### Table of minimum optical phonon frequency, density of states near the Fermi level and lattice parameter a for crystals with the half-Heusler structure that contain arsenic

11 crystals with the half-Heusler structure that contain arsenic. Columns: minimum optical phonon frequency, density of states near the Fermi level and lattice parameter a. Values calculated with PBEsol, run in VASP 6.6.1.

```
crystal  min. optical phonon at Γ (cm⁻¹)  DOS within 0.2 eV of the Fermi level (states/eV per atom)  a (Å)
ZnInAs                                93                                                      0.323   6.52
CaAuAs                                97                                                      0.058   6.49
MgAgAs                               138                                                      0.109   6.20
AuSiAs                               142                                                      0.296   6.15
MnPtAs                               173                                                      0.266   5.92
HfCoAs                               -69                                                      1.094   5.85
ZnCuAs                               105                                                      0.117   5.81
MgNiAs                               175                                                      0.525   5.72
NiSiAs                               185                                                      0.582   5.63
VNiAs                                214                                                      0.925   5.54
FeSiAs                               229                                                      0.700   5.49
```

The largest lattice parameter a belongs to ZnInAs (6.52 Å) and the smallest to FeSiAs (5.49 Å). In most rows a higher minimum optical phonon frequency goes with a smaller lattice parameter a.

MgAgAs and HfCoAs go against the trend. Minimum optical phonon frequency: 138 cm⁻¹ and -69 cm⁻¹. Lattice parameter a: 6.20 Å and 5.85 Å, so the lattice parameter a of MgAgAs is larger. Mean lattice parameter a: 5.63 Å for the 3 crystals that contain nickel, 6.05 Å for the others. In the table below, a negative phonon frequency stands for an imaginary one. Where such a value appears, the structure is not stable as given.